Computed values of density of states near the Fermi level, formation energy, mean nearest-neighbour distance and density for crystals of space group R3m that contain oxygen

Every value in the table below is a calculated one: VASP was used with PBEsol to obtain the density of states near the Fermi level, formation energy, mean nearest-neighbour distance and density of 14 crystals of space group R3m that contain oxygen.

| crystal | DOS within 0.2 eV of the Fermi level (states/eV per atom) | formation energy (eV/atom) | mean nearest-neighbour distance (Å) | density (g/cm³) |
|---|---|---|---|---|
| Sc2Hf3C4O | 0.18 | -1.2921 | 2.2418 | 9.40 |
| TiNbPb2O6 | 0.26 | -2.2719 | 2.1215 | 8.55 |
| AlCdAuO4 | 0.27 | -1.2502 | 2.0045 | 7.68 |
| InAgO3 | 0.29 | -0.7628 | 2.0518 | 7.00 |
| BaTa3O6 | 0.31 | -2.3042 | 2.1167 | 10.55 |
| AlAuHgO4 | 0.31 | -1.0231 | 2.0109 | 9.22 |
| ZrNbPb2O6 | 0.37 | -2.3098 | 2.1314 | 8.34 |
| NaMoSO | 0.40 | -1.1890 | 2.2676 | 5.18 |
| MgCd2CuO4 | 0.44 | -1.2239 | 2.0161 | 5.69 |
| CdGeCO | 0.45 | 0.3714 | 2.0118 | 5.88 |
| ScTiO3 | 0.45 | -2.9804 | 1.9513 | 3.96 |
| LuZnFeO4 | 0.51 | -2.1269 | 1.9597 | 7.31 |
| BiFeO3 | 0.56 | -1.2357 | 1.9877 | 8.90 |
| Mg2Cu3O5 | 0.69 | -1.3430 | 1.9392 | 4.65 |

Mg2Cu3O5 stands out with the highest density of states near the Fermi level in the table (0.69 states/eV per atom), while the lowest density of states near the Fermi level belongs to Sc2Hf3C4O (0.18 states/eV per atom). As a rule, though not without exceptions, the crystals whose mean nearest-neighbour distance is larger have a lower density of states near the Fermi level.

NaMoSO and AlCdAuO4 are an example that does not fit. Although the mean nearest-neighbour distance of NaMoSO is larger (2.2676 Å, versus 2.0045 Å for AlCdAuO4), its density of states near the Fermi level is higher (0.40 states/eV per atom, versus 0.27 states/eV per atom). We see a further exception when ZrNbPb2O6 is compared with InAgO3. Here ZrNbPb2O6 has the larger mean nearest-neighbour distance, 2.1314 Å against 2.0518 Å for InAgO3. Its density of states near the Fermi level, however, is higher: 0.37 states/eV per atom for ZrNbPb2O6 and 0.29 states/eV per atom for InAgO3. The mean nearest-neighbour distance of ScTiO3, 1.9513 Å, is close to the 1.9392 Å of Mg2Cu3O5, but the two crystals are clearly apart in density of states near the Fermi level, with 0.45 states/eV per atom and 0.69 states/eV per atom. Whether all of these crystals can be made is not something these calculations can answer. Some of them exist only on paper.